For 15 point defects in crystals that contain zirconium, the change in volume per atom, density of states near the Fermi level and distance to the site's neighbours were calculated with LDA, using SIESTA 5.4.2, and the results are collected in the following table.

| crystal | crystal structure | defect | change in volume (%) | DOS within 0.4 eV of the Fermi level (states/eV per atom) | mean distance to neighbours (Å) |
|---|---|---|---|---|---|
| ZrMo2 | cubic Laves | 25% Hf | −0.52 | 0.6 | 3.133 |
| Li2ZrRh4Bi | R-3m | 25% Ag | 5.34 | 0.4 | 2.980 |
| ZrAl3 | I4/mmm | 3.33% Zn | −0.30 | 0.3 | 2.871 |
| ZrSnSe2S2 | P2/m | 25% Cl, +3% biaxial strain in the (100) plane | 2.19 | 0.2 | 2.762 |
| ZrTi3Si4 | Pm | 12.5% Al | 1.52 | 0.4 | 2.634 |
| ZrWSb2Cl2 | P-6m2 | 25% Se | 1.58 | 0.6 | 2.600 |
| ZrHfMo4 | F-43m | 25% Cr | −4.74 | 0.7 | 2.578 |
| ZrTiSe2S2 | P-3m1 | 12.5% P | −1.08 | 0.2 | 2.416 |
| ZrMoS4 | P-6m2 | V-doped, cell of 24 atoms | −3.25 | 0.3 | 2.357 |
| Zr2AlN | P6_3/mmc | 25% O | −0.45 | 0.4 | 2.275 |
| Zr2N | rutile | 12.5% O | −0.17 | 0.5 | 2.255 |
| ZrN | rock salt | 12.5% V | −2.94 | 0.3 | 2.208 |
| Sr2ZrRuO6 | I4/m | 8.33% F | 0.95 | 0.4 | 2.137 |
| ZrTi3Nb2N6 | P4/mmm | 16.7% C | 0.80 | 0.4 | 2.137 |
| ZrTaPb2O6 | P4/mmm | 8.33% N | 0.44 | 0.3 | 1.934 |

The distance to the site's neighbours is largest for ZrMo2 with 25% Hf, at 3.133 Å, and smallest for ZrTaPb2O6 with 8.33% N, at 1.934 Å. Within this set of crystals, the change in volume per atom does not appear to depend on the distance to the site's neighbours in any systematic way. Although the distance to the site's neighbours of ZrWSb2Cl2 with 25% Se (2.600 Å) is close to that of ZrHfMo4 with 25% Cr (2.578 Å), their change in volume per atom differs markedly: 1.58 % against −4.74 %. Separating out the 4 crystals that contain nitrogen gives a mean distance to the site's neighbours of 2.219 Å for this group and 2.582 Å for the others.